The ionisation energy and minimum direct gap of sheets that contain oxygen

Calculations with PBE0@PBE in GPAW provide the ionisation energy and minimum direct gap of the 9 sheets that contain oxygen gathered in the table below. It should be said that the structures were not relaxed in these calculations but had been relaxed beforehand with rev-vdW-DF2.

| crystal | form | ionisation energy (eV) | minimum direct gap (eV) |
|---|---|---|---|
| CdMoTeO6 | single layer | 9.327 | 5.47 |
| PbSeO3 | 2 layers | 7.125 | 5.16 |
| MoO3 | 3 layers | 9.965 | 4.90 |
| PbHClO | 2 layers | 6.983 | 4.56 |
| PbO | 2 layers | 5.363 | 3.89 |
| LiSbO2 | 3 layers | 5.902 | 3.53 |
| MgPbO2 | 2 layers | 5.200 | 3.29 |
| SnPbO2 | 4 layers | 5.489 | 3.07 |
| WO2 | 4 layers | 6.840 | 2.99 |

Of the crystals listed, CdMoTeO6 has the largest minimum direct gap, 5.47 eV, and WO2 the smallest, at 2.99 eV. Comparing the minimum direct gap with the ionisation energy, one finds that the two mostly rise together, a larger minimum direct gap going with a higher ionisation energy in most of the table. Compare PbO and WO2. Although the minimum direct gap of PbO is larger (3.89 eV against 2.99 eV), its ionisation energy (5.363 eV) is lower than the 6.840 eV of WO2.